# Calculated lattice thermal conductivity at 300 K, density and volume per atom of crystals that contain boron

The table below lists the lattice thermal conductivity at 300 K, density and volume per atom of 9 crystals that contain boron, which I calculated with PET-OMat-S in UPET 0.3.1.

| crystal | structure | lattice thermal conductivity at 300 K (W/(m K)) | density (g/cm³) | volume per atom (Å³) |
|---|---|---|---|---|
| AlBN2 | P-4m2 | 83 | 3.33 | 8.20 |
| BAs | wurtzite | 837 | 5.08 | 14.00 |
| AlBP2 | P-4m2 | 89 | 2.58 | 16.04 |
| GaBAs2 | P-4m2 | 44 | 5.17 | 18.51 |
| AlBAs2 | P-4m2 | 76 | 4.19 | 18.58 |
| BAs | R-3m | 177 | 5.03 | 14.16 |
| Al2BP3 | P3m1 | 29 | 2.45 | 17.79 |
| GaB3As4 | P-43m | 60 | 5.13 | 16.26 |
| GaB2SbAs2 | I-4m2 | 48 | 5.41 | 18.56 |

Crystals with a larger volume per atom tend to have a lower lattice thermal conductivity at 300 K, although the trend is not without exceptions. For AlBAs2 and Al2BP3, the trend is reversed: AlBAs2 has the larger volume per atom of the two (18.58 Å³ and 17.79 Å³), but the lattice thermal conductivity at 300 K of AlBAs2 (76 W/(m K)) is higher than that of Al2BP3 (29 W/(m K)).